Below are minimum direct gap and effective electron mass for 13 crystals of 5 elements. The values come from revTPSS calculations run in VASP. All crystals were relaxed with r2SCAN first. Mean atomic mass is a property of the formula, not a result of these runs.

```
crystal	structure	minimum direct gap (eV)	mean atomic mass (u)	electron mass (mₑ)
Zn4Hg2Te4SeS	C2	0.39	107.01	0.053
Mg4Hg2Te4SeS	C2	1.14	93.32	0.143
SrCaHfPbO6	F-43m	2.81	60.94	0.313
SrCaHfSnO6	F-43m	3.99	52.09	0.345
SrCaZrHfO6	F-43m	3.61	49.34	0.492
KCaCO3F	P-6m2	4.84	22.60	0.604
SrCaHfTiO6	F-43m	2.64	45.00	0.604
BaSrScNbO6	R3	3.02	45.88	0.672
BaScNbPbO6	R3	2.89	57.84	0.823
BaScNbSnO6	R3m	2.34	48.99	0.928
NbAlSiGeO8	I-4m2	3.81	29.05	1.685
YNbSiGeO8	I-4m2	3.13	34.21	2.386
LiTiSnBiO6	R3	2.40	47.85	2.890
```

Mean atomic mass and effective electron mass tend to move in opposite directions. A higher mean atomic mass usually comes with a smaller effective electron mass. The tendency does not always hold. For LiTiSnBiO6, the mean atomic mass is higher than for KCaCO3F (47.85 u against 22.60 u), and still its effective electron mass is larger (2.890 mₑ against 0.604 mₑ). Likewise, BaScNbSnO6 does not follow the rule when set against SrCaHfTiO6. Its mean atomic mass is higher (48.99 u against 45.00 u), but its effective electron mass is larger (0.928 mₑ against 0.604 mₑ). Of all entries, LiTiSnBiO6 shows the largest effective electron mass (2.890 mₑ) and Zn4Hg2Te4SeS the smallest (0.053 mₑ).